This table covers 10 crystals that contain sodium. Their formation energy, band gap and volume per atom were calculated in GPAW at the LDA level. No calculation is needed for the mean atomic mass, which the formula fixes.

```
crystal            structure  mean atomic mass (u)  formation energy (eV/atom)  band gap (eV)  volume per atom (Å³)
NaSnP                 P6_3mc                  57.6                       -0.32            0.5                 24.08
NaCu2            cubic Laves                  50.0                        0.13            0.0                 14.35
NaAg2PS4             P-42_1m                  49.7                       -0.45            1.3                 21.22
Na2S            antifluorite                  26.0                       -1.16            2.5                 21.70
Na2H               CdI2 type                  15.7                       -0.12            0.0                 19.26
RbNaPb2Cl6            P4/mmm                  73.6                       -1.44            1.4                 33.16
NaWO3       cubic perovskite                  51.0                       -2.48            0.0                 11.28
NaAg2BiS4              I-42m                  72.0                       -0.30            0.0                 24.41
NaF              zinc blende                  21.0                       -2.73            5.5                 15.39
Na3Pb2                  C2/m                  96.7                       -0.15            0.0                 28.47
```

Crystals with a higher formation energy tend to have a smaller band gap. NaSnP runs against this trend: its formation energy is higher than that of NaWO3 (-0.32 eV/atom against -2.48 eV/atom), yet its band gap, at 0.5 eV, is larger than the 0.0 eV of NaWO3. In this set, the formation energy is highest for NaCu2 (0.13 eV/atom) and lowest for NaF (-2.73 eV/atom). The band gaps here come from LDA, which usually gives values smaller than measured ones.